Listed here are 18 single layers together with their band gap and mean nearest-neighbour distance, each obtained from an SCAN calculation in GPAW.

\begin{tabular}{lrr}
\hline
crystal & band gap (eV) & mean nearest-neighbour distance (Å) \\
\hline
ZnAl2Se4 & 1.6 & 2.3902 \\
ZrSnSe4 & 0.0 & 2.6878 \\
InTe & 1.9 & 2.7955 \\
SnSe2 & 1.1 & 2.7119 \\
ReSeS & 0.0 & 2.4223 \\
ZnAl2S4 & 2.0 & 2.2541 \\
In2SeS & 2.0 & 2.5830 \\
GaS & 2.9 & 2.3432 \\
InBiTe3 & 0.6 & 2.9961 \\
Ga2SeS & 2.6 & 2.4021 \\
Nb2MoS6 & 0.0 & 2.4301 \\
InCuTe2 & 0.9 & 2.7758 \\
HgSnSe2 & 1.6 & 2.6020 \\
InSnBiSe4 & 0.9 & 2.8458 \\
GeSb2Se4 & 0.2 & 2.7679 \\
HfSe2 & 1.0 & 2.6640 \\
Ti2MoS6 & 0.0 & 2.4075 \\
Nb2PdS6 & 0.0 & 2.4015 \\
\hline
\end{tabular}

No clear connection between the mean nearest-neighbour distance and the band gap can be seen among these crystals. A similar mean nearest-neighbour distance does not mean a similar band gap here: Ga2SeS and Nb2MoS6 have mean nearest-neighbour distances of 2.4021 Å and 2.4301 Å, but band gaps of 2.6 eV and 0.0 eV. InBiTe3 shows the largest mean nearest-neighbour distance in the table (2.9961 Å), while the smallest belongs to ZnAl2S4 (2.2541 Å).